**Density, formation energy and mean nearest-neighbour distance in a set of crystals of three elements**

The density, formation energy and mean nearest-neighbour distance tabulated here were calculated for 11 crystals of three elements. The calculations used PET-MAD-S 1.6 and were run in UPET. The column for mean atomic mass follows from each formula alone and is independent of the calculations.

```
crystal    structure  density (g/cm³)  formation energy (eV/atom)  mean nearest-neighbour distance (Å)  mean atomic mass (u)
Sc3GaN4           Pm             4.23                       -1.65                                2.059                    33
ScGa5N6           Cm             5.58                       -0.86                                1.951                    40
Ba3Sr2Al9        R3m             3.65                       -0.28                                3.008                    59
LaTiSi2       Pmn2_1             5.16                       -0.66                                2.637                    61
LaOs4P12        Im-3             7.91                       -0.70                                2.377                    75
AlCu2Ag3        P2/m             8.87                        0.06                                2.708                    80
LaPd2Si2      I4/mmm             7.45                       -0.98                                2.620                    82
AgAuBr2          R3m             6.45                       -0.23                                2.651                   116
Hg5SeS4          R3m             7.48                       -0.23                                2.581                   121
PdIrGe      P6_3/mmc            14.19                       -0.07                                2.563                   124
Hg5Te3Se2        R3m             7.71                       -0.22                                2.748                   154
```

On balance, a higher formation energy goes with a higher mean atomic mass in this set. Ba3Sr2Al9 and LaPd2Si2 illustrate an exception: the formation energy of Ba3Sr2Al9 (-0.28 eV/atom) is higher than that of LaPd2Si2 (-0.98 eV/atom), but the mean atomic mass of Ba3Sr2Al9 (59 u) is lower than that of LaPd2Si2 (82 u).

The comparison of AlCu2Ag3 with Hg5SeS4 gives a further counter-example. The formation energy of AlCu2Ag3 is higher (0.06 eV/atom versus -0.23 eV/atom), yet its mean atomic mass is lower, at 80 u as opposed to 121 u. The highest formation energy in the table belongs to AlCu2Ag3 (0.06 eV/atom). The lowest formation energy belongs to Sc3GaN4 (-1.65 eV/atom).